For 7 crystals that contain scandium, the following table gives the minimum direct gaps as calculated with PBEsol in FLEUR MaX-R8.1. The atomic positions and cell shapes were relaxed in advance, using HSE06. We did not calculate the mean atomic mass. It is simply worked out from the chemical formula.

| crystal | structure | minimum direct gap (eV) | mean atomic mass (u) |
|---|---|---|---|
| ScAuTe2 | R-3m | 0.71 | 124.28 |
| ScCuS2 | I-42d | 1.37 | 43.16 |
| CuScO2 | R-3m | 2.21 | 35.12 |
| ScGa3N4 | P-43m | 2.48 | 38.77 |
| ScB3N4 | P-43m | 3.49 | 16.68 |
| LiScO2 | R-3m | 3.85 | 20.97 |
| Sc2O3 | C2/m | 3.93 | 27.58 |

Looking down the minimum direct gap column, the largest value belongs to Sc2O3 (3.93 eV) and the smallest to ScAuTe2 (0.71 eV). The mean atomic mass and the minimum direct gap mostly pull in opposite directions here: a higher mean atomic mass usually comes with a smaller minimum direct gap. Not every crystal fits, though. Sc2O3 has a higher mean atomic mass than ScB3N4 (27.58 u against 16.68 u), yet a larger minimum direct gap (3.93 eV against 3.49 eV). On average, the minimum direct gap is 3.33 eV for the 3 crystals that contain oxygen and 2.01 eV for the rest.